We consider 18 films that contain zinc. Their mean nearest-neighbour distance and electron affinity were computed in VASP 6.6.1 at the PBEsol level and are listed below.

| crystal | crystal structure | film | mean nearest-neighbour distance (Å) | electron affinity (eV) |
|---|---|---|---|---|
| SrZn2Sb2(10-11) | P-3m1 | 6.9 Å | 2.7294 | 3.8 |
| MgZnHgTe3(100) | Imm2 | 8.9 Å | 2.6833 | 3.9 |
| Zn2HgTe3(11-20) | P3m1 | 6.6 Å | 2.6235 | 3.8 |
| ZnAlSbTe(11-20) | R3m | 4.3 Å | 2.5942 | 3.5 |
| ZnCd2Te2Se(11-20) | P3m1 | 4.4 Å | 2.5731 | 3.5 |
| Zn3Te2S(11-20) | P3m1 | 6.2 Å | 2.4332 | 3.7 |
| ZnHgSe2(11-20) | P3m1 | 4.1 Å | 2.4211 | 3.8 |
| ZnSiSbAs(11-20) | R3m | 8.2 Å | 2.3976 | 4.6 |
| Zn2TeS(11-20) | R3m | 8.1 Å | 2.3582 | 3.6 |
| Zn4CdSe4S(100) | Imm2 | 4.0 Å | 2.3450 | 3.5 |
| MgZnS2(11-20) | R3m | 5.8 Å | 2.3018 | 3.3 |
| MgZn2S3(11-20) | P3m1 | 3.9 Å | 2.2511 | 3.3 |
| ZnSnTeC(11-20) | R3m | 7.6 Å | 2.1714 | 4.4 |
| Sr4MgZnN4(100) | Cmmm | 5.4 Å | 2.1486 | 2.7 |
| Zn2SO(010) | Cm | 5.2 Å | 1.9927 | 4.0 |
| LiZnN(110) | half-Heusler | 6.9 Å | 1.9819 | 2.4 |
| ZnF2(001) | – | 8 Å, Zn at the surface | 1.9418 | 4.0 |
| MgZn3O4(11-20) | R3m | 6.5 Å | 1.9023 | 4.1 |

The mean nearest-neighbour distance spans a range from 1.9023 Å for MgZn3O4(11-20) to 2.7294 Å for SrZn2Sb2(10-11). Knowing the electron affinity of a crystal in this table does not tell us much about its mean nearest-neighbour distance.